### Transverse speed of sound, Young's modulus and longitudinal speed of sound in crystals that contain lead

This table gives calculated values of the transverse speed of sound, Young's modulus and longitudinal speed of sound for 9 crystals that contain lead. The calculations were carried out with LDA in SIESTA 5.4.2.

| crystal | transverse speed of sound (km/s) | Young's modulus (GPa) | longitudinal speed of sound (km/s) |
|---|---|---|---|
| GePbC2 (P-4m2) | 3.3 | 228 | 5.48 |
| MgPbTeSe (R3m) | 2.1 | 75 | 3.73 |
| SnPbC2 (P-4m2) | 2.9 | 180 | 4.94 |
| MgPbSeS (R3m) | 2.4 | 90 | 4.26 |
| Sr3PbS4 (Pm-3m) | 2.7 | 89 | 4.73 |
| GaPb2SbO6 (P4/mmm) | 3.3 | 253 | 5.71 |
| NaLi2Pb (Heusler) | 1.9 | 47 | 3.25 |
| PtPb2 (P-3m1) | 1.1 | 42 | 2.46 |
| Pb3Te2Se (P-3m1) | 1.9 | 76 | 3.31 |

The Young's modulus ranges from 42 GPa for PtPb2 to 253 GPa for GaPb2SbO6. The longitudinal speed of sound and the Young's modulus tend to rise together: most crystals with a higher longitudinal speed of sound also have a higher Young's modulus. The comparison of MgPbTeSe with Pb3Te2Se runs against this pattern. Although MgPbTeSe has a higher longitudinal speed of sound (3.73 km/s versus 3.31 km/s), its Young's modulus of 75 GPa is lower than that of Pb3Te2Se (76 GPa).